## Results for point defects in crystals that contain tin: change in volume per atom, density of states near the Fermi level and distance to the site's neighbours

Values of change in volume per atom, density of states near the Fermi level and distance to the site's neighbours were calculated for 11 point defects in crystals that contain tin using r2SCAN in the unnamed plane-wave code and are tabulated here.

| crystal | crystal structure | defect | change in volume (%) | DOS within 0.4 eV of the Fermi level (states/eV per atom) | mean distance to neighbours (Å) |
|---|---|---|---|---|---|
| Mo3Sn | Pm-3n | Bi-doped, cell of 32 atoms | 0.6 | 0.6 | 2.8838 |
| Ni4AgAuSn4 | Pm | 25% As | -3.1 | 0.4 | 2.4278 |
| AuSn | NiAs type | 12.5% Si | -2.9 | 0.3 | 2.6445 |
| Zr5Sn2C3 | R-3m | B-doped, cell of 30 atoms | 0.9 | 0.3 | 2.3817 |
| Cu3Ag3Sn2 | Pm | 16.7% Ni | -2.7 | 0.3 | 2.8370 |
| CuAg5Sn2 | Pm | 12.5% Cd | -0.8 | 0.3 | 2.9382 |
| Sn | diamond | Ni-doped, cell of 32 atoms | -2.5 | 0.3 | 2.4675 |
| PtSn3P2 | P1 | 12.5% Ge | 0.8 | 0.2 | 2.5839 |
| Si5Ge3SnC3 | Cm | 16.7% P | -0.8 | 0.1 | 2.3820 |
| Ge3Sn5 | P-43m | As-doped, cell of 32 atoms | 0.9 | 0.1 | 2.7361 |
| Si2Ge3Sn5 | R3m | 6.67% Al | -1.6 | 0.1 | 2.5319 |

Of the crystals in the table, CuAg5Sn2 with 12.5% Cd has the largest distance to the site's neighbours, at 2.9382 Å, and B-doped Zr5Sn2C3 has the smallest distance to the site's neighbours, at 2.3817 Å. In this set, the distance to the site's neighbours does not follow the density of states near the Fermi level in any clear way.